Calculated maximum atomic spin moment and change in volume per atom of 9 point defects in crystals that contain yttrium (PBEsol, Quantum ESPRESSO 7.5).

```
crystal    crystal structure                                                              defect  max. spin moment of an atom (μB)  change in volume (%)
YNbO4                   P2_1                                          Sr-doped, cell of 24 atoms                             0.237                 2.119
YCo5                  P6/mmm                                                              10% Zn                             1.549                 1.557
LaYO3                  P-3m1                                                             5.56% N                             0.532                 0.626
YCo2             cubic Laves                                                            6.25% Sr                             1.204                 0.558
YCuO2                   R-3m                                          Mg-doped, cell of 28 atoms                             0.036                 0.486
YCuSO                   Pmm2  N-doped, +1.6% biaxial strain in the (001) plane, cell of 32 atoms                             0.270                 0.321
Y2AlGaO6                  R3                                          Hf-doped, cell of 40 atoms                             0.125                -1.193
YAsO4                 I4_1/a                                          Hf-doped, cell of 24 atoms                             0.147                -1.854
BaYFeCuO5               P4mm                                                               20% N                             2.155                -2.190
```

At 2.155 μB, the maximum atomic spin moment of BaYFeCuO5 with 20% N is the largest maximum atomic spin moment in the table. At 0.036 μB, that of Mg-doped YCuO2 is the smallest maximum atomic spin moment. Change in volume per atom and maximum atomic spin moment show no clear relation in this table.